The table lists the band gaps of 8 crystals of space group R3m that contain selenium, calculated with SCAN in VASP. The geometries come from an earlier relaxation with PBEsol. Unlike the other columns, the mean atomic mass was not calculated but taken from the formula.

| crystal | mean atomic mass (u) | band gap (eV) |
|---|---|---|
| Cd5Te4Se | 115.14 | 0.71 |
| Cd4Te3Se | 113.93 | 0.67 |
| GePbTeSe | 121.60 | 0.56 |
| Pb7Se3S4 | 129.68 | 0.49 |
| GeSnTeSe | 99.48 | 0.25 |
| CdPbTeSe | 131.55 | 0.16 |
| Hg2TeSe | 151.94 | 0.00 |
| CdHgTeSe | 129.89 | 0.00 |

The mean atomic mass is almost equal for Pb7Se3S4 (129.68 u) and CdPbTeSe (131.55 u), whereas the band gap is 0.49 eV and 0.16 eV, respectively. In most cases, the crystals with the higher mean atomic mass have the smaller band gap. A departure from this pattern appears for Cd5Te4Se and GeSnTeSe. The mean atomic mass is higher for Cd5Te4Se (115.14 u) than for GeSnTeSe (99.48 u), yet the band gap is larger for Cd5Te4Se (0.71 eV) than for GeSnTeSe (0.25 eV).